**Computed outward shift of the neighbours, maximum shift of a host atom and defect formation energy for point defects in crystals that contain niobium**

This table covers 12 point defects in crystals that contain niobium. For each it gives outward shift of the neighbours, maximum shift of a host atom and defect formation energy, as calculated with MACE-MPA-0 using MACE.

```
crystal     crystal structure                                                      defect  mean outward shift of neighbours (Å)  max. shift of a host atom (Å)  defect formation energy (eV)
Ta5NbC3                    Cm  Nb-on-C antisite (next to 1 Nb and 5 Ta), cell of 36 atoms                                 0.316                           0.53                         8.390
NbInSi2O8               I-4m2           Nb-on-Si antisite (site 1 of 2), cell of 36 atoms                                 0.194                           0.21                         2.233
SrLi2Nb2O7               Cmcm                   O vacancy (site 2 of 4), cell of 23 atoms                                 0.083                           0.62                         5.088
HfNbCN                  P-6m2                                Hf vacancy, cell of 31 atoms                                 0.059                           0.07                         4.697
TaNb2C3                  P2/m                   C vacancy (site 3 of 4), cell of 23 atoms                                 0.049                           0.05                         0.262
TaNbN2                  P-6m2                         Nb-on-Ta antisite, cell of 36 atoms                                 0.021                           0.02                         0.036
Nb3Te4                 P6_3/m                  Te vacancy (6-fold site), cell of 27 atoms                                 0.017                           0.04                         2.088
MgNbPt2                P4/mmm                         Nb-on-Mg antisite, cell of 32 atoms                                 0.004                           0.05                         1.380
ZrHf3Nb4N8              P-6m2         N vacancy (next to 3 Hf and 3 Nb), cell of 31 atoms                                -0.002                           0.09                         2.325
NbAlRu2                P4/mmm                                Ru vacancy, cell of 31 atoms                                -0.025                           0.06                         2.212
Nb2Cr2CN               P2_1/m                  Cr vacancy (next to 1 C), cell of 23 atoms                                -0.035                           0.04                         2.897
TiNb2Al9                 C2/m                  Al vacancy (site 2 of 5), cell of 35 atoms                                -0.052                           0.16                         2.129
```

In general, the higher the defect formation energy, the larger the maximum shift of a host atom. Not every pair fits. For the Cr vacancy in Nb2Cr2CN the defect formation energy is 2.897 eV, for the Al vacancy in TiNb2Al9 it is 2.129 eV, so the Cr vacancy in Nb2Cr2CN has the higher defect formation energy. Its maximum shift of a host atom, 0.04 Å, is still smaller than that of the Al vacancy in TiNb2Al9, 0.16 Å. The defects carry no charge. Atoms are exchanged with the pure elements in the energies given.